## Values of band gap and effective hole mass across crystals that contain germanium

For 9 crystals that contain germanium, the band gap and effective hole mass were calculated with PBE+D3(BJ) using CP2K and are given below. All structures had been relaxed with PBE prior to these calculations. Mean atomic masses follow from the composition and are not outputs of the calculations. The band gaps given here, computed with PBE+D3(BJ), are expected to lie below measured values.

```
crystal	structure	band gap (eV)	mean atomic mass (u)	hole mass (mₑ)
SiGe2SnO8	Pmmm	1.33	35.0	1.452
Li2GeTeO6	R3	1.69	31.0	2.055
Si3Ge3N8	Imm2	2.05	29.6	0.778
SiGe5N8	R-3m	2.10	35.9	0.780
Si3Ge3N8	R-3m	2.54	29.6	0.821
Si6GeSnO16	Fmmm	3.28	25.7	1.371
Si2GeN4	P2_1/m	3.65	26.4	1.102
LiAlSiGeO6	C2	4.00	23.1	2.147
Li2Al2Si3GeO12	P1	4.49	20.8	2.176
```

Crystals with a higher mean atomic mass tend to have a smaller band gap. SiGe5N8 departs from this trend: its mean atomic mass of 35.9 u exceeds the 31.0 u of Li2GeTeO6, yet its band gap of 2.10 eV is larger than the 1.69 eV of Li2GeTeO6. With 4.49 eV, Li2Al2Si3GeO12 shows the largest band gap. SiGe2SnO8 shows the smallest, with 1.33 eV.